# The maximum atomic spin moments of crystals of three elements

We calculate the maximum atomic spin moments of 8 crystals of three elements with PBEsol in Quantum ESPRESSO, and the following table reports the results. The formula of each crystal fixes its mean atomic mass, so this column is not a computed result.

| crystal | structure | max. spin moment of an atom (μB) | mean atomic mass (u) |
|---|---|---|---|
| Fe2SbO5 | I4_1/amd | 3.501 | 39 |
| LaMn4Al8 | I4/mmm | 2.179 | 44 |
| Co3RuSi4 | R3 | 0.254 | 49 |
| Co4SiGe | P2_1/m | 0.417 | 56 |
| Hf3VO8 | Pmmm | 0.910 | 60 |
| VGe2Sn | P-4m2 | 0.963 | 79 |
| LaCo2As2 | I4/mmm | 0.829 | 81 |
| Fe7NiPt8 | Cmmm | 2.976 | 126 |

Fe2SbO5 shows the largest maximum atomic spin moment in the table (3.501 μB), while Co3RuSi4 shows the smallest (0.254 μB). Knowing the mean atomic mass of a crystal in this table tells little about its maximum atomic spin moment. Averaged over the 3 crystals that contain cobalt, the maximum atomic spin moment is 0.500 μB. For the rest of the table it is 2.106 μB.